### Computed minimum direct gap, mean nearest-neighbour distance and electron affinity for sheets that contain lead

All entries in the table come from PBE+D3(BJ) calculations in GPAW and give the minimum direct gap, mean nearest-neighbour distance and electron affinity of 8 sheets that contain lead.

```
crystal,form,minimum direct gap (eV),mean nearest-neighbour distance (Å),electron affinity (eV)
GePbAs2,2 layers,0.4,2.5825,4.51
SnPbI6,single layer,0.9,2.9444,5.36
TiPbI3Cl3,single layer,1.2,2.5988,5.10
TiPbBr6,single layer,1.5,2.5896,5.25
ZnPbSe2,single layer,1.6,2.5926,4.56
CdPbI4,single layer,2.6,3.0630,3.83
PbI2,single layer,2.9,3.2437,3.75
K2Pb3C3O9F2,2 layers,3.1,1.7116,1.99
```

Crystals with a larger minimum direct gap tend to have a smaller electron affinity. Exceptions exist. One is TiPbBr6, whose minimum direct gap of 1.5 eV is larger than the 0.4 eV of GePbAs2, while its electron affinity of 5.25 eV is larger than the 4.51 eV of GePbAs2. K2Pb3C3O9F2 has the largest minimum direct gap (3.1 eV) and GePbAs2 the smallest minimum direct gap (0.4 eV).